Net spin moment per atom and formation energy of crystals of three elements

The table lists net spin moment per atom and formation energy for 8 crystals of three elements. All values were calculated with PBE in GPAW 26.7.0.

| crystal | structure | net moment per atom (μB) | formation energy (eV/atom) |
|---|---|---|---|
| Mn4HgO8 | C2/m | 0.001 | -1.455 |
| Al2Ga2Fe7 | P-6m2 | 1.315 | -0.070 |
| TiFe3O6 | R3 | 0.402 | -1.719 |
| MgCo4Ge | P-6m2 | 0.685 | 0.138 |
| Ru6GePb | P-6m2 | 0.382 | 0.387 |
| Fe2CoNi | P-6m2 | 1.819 | 0.057 |
| Fe2PdIr | P4/mmm | 1.478 | -0.023 |
| MnAuIr2 | Pmm2 | 0.771 | 0.103 |

Across these crystals, formation energy does not follow net spin moment per atom in any clear way.